A table of minimum direct gap and mean nearest-neighbour distance for films that contain yttrium

Using CP2K with LDA, the minimum direct gap and mean nearest-neighbour distance were calculated for 6 films that contain yttrium. The table below shows what came out.

```
crystal          crystal structure                    film  minimum direct gap (eV)  mean nearest-neighbour distance (Å)
YN(001)                          –   7 Å, Y at the surface                     0.16                                2.317
LaYO3(11-20)                  P3m1                   7.6 Å                     3.15                                2.195
YSc2N3(010)                   Immm                   4.6 Å                     0.33                                2.133
Y2O3(11-20)                  P-3m1                   3.6 Å                     3.16                                2.088
Y2Al4Ga3N9(010)                  –  14 Å, Y at the surface                     1.26                                1.920
YPO4(110)                 I4_1/amd                  12.2 Å                     4.84                                1.659
```

In this table, a larger minimum direct gap mostly comes with a smaller mean nearest-neighbour distance. We should read this as a tendency, since not every pair of crystals follows it. One exception is given by LaYO3(11-20) and YSc2N3(010), with values of minimum direct gap of 3.15 eV and 0.33 eV and values of mean nearest-neighbour distance of 2.195 Å and 2.133 Å. Here the crystal with the larger minimum direct gap, LaYO3(11-20), has the larger mean nearest-neighbour distance. Of all the crystals in the table, YN(001) has the largest mean nearest-neighbour distance, at 2.317 Å, and YPO4(110) has the smallest mean nearest-neighbour distance, at 1.659 Å.